Crystals of four elements: calculated minimum direct gap and effective electron mass

For 9 crystals of four elements, minimum direct gap and effective electron mass were computed using PBE in ABINIT 10.8.3, and the results are collected below. No calculation lies behind the mean atomic mass. It is fixed by the composition in the formula. Not all of these crystals are known to be makeable. The calculations do not tell, and some exist only on paper.

| crystal | minimum direct gap (eV) | mean atomic mass (u) | electron mass (mₑ) |
|---|---|---|---|
| ScPb2SbO6 (Fm-3m) | 2.68 | 68 | 0.3 |
| ScZnGaO4 (R3m) | 2.27 | 35 | 0.3 |
| ScAlGa2O6 (Cm) | 2.78 | 31 | 0.3 |
| ScAl2GaO6 (R3) | 4.29 | 26 | 0.4 |
| ZrTiGe2O6 (P4mm) | 2.87 | 38 | 0.4 |
| Ba2SrZr3O9 (P4/mmm) | 3.45 | 52 | 0.5 |
| Sr3Ti2SnO9 (P4/mmm) | 2.29 | 41 | 0.6 |
| Sn3PO4F3 (R3) | 4.00 | 46 | 0.9 |
| Zr2HfSiO8 (Cmm2) | 2.58 | 43 | 1.0 |

For these entries, minimum direct gap and effective electron mass appear unrelated. At 4.29 eV, the minimum direct gap of ScAl2GaO6 is the largest in the set, while ScZnGaO4 sits at the bottom with 2.27 eV. Similar minimum direct gap, different effective electron mass: ScZnGaO4 has 2.27 eV and 0.3 mₑ, Sr3Ti2SnO9 has 2.29 eV and 0.6 mₑ.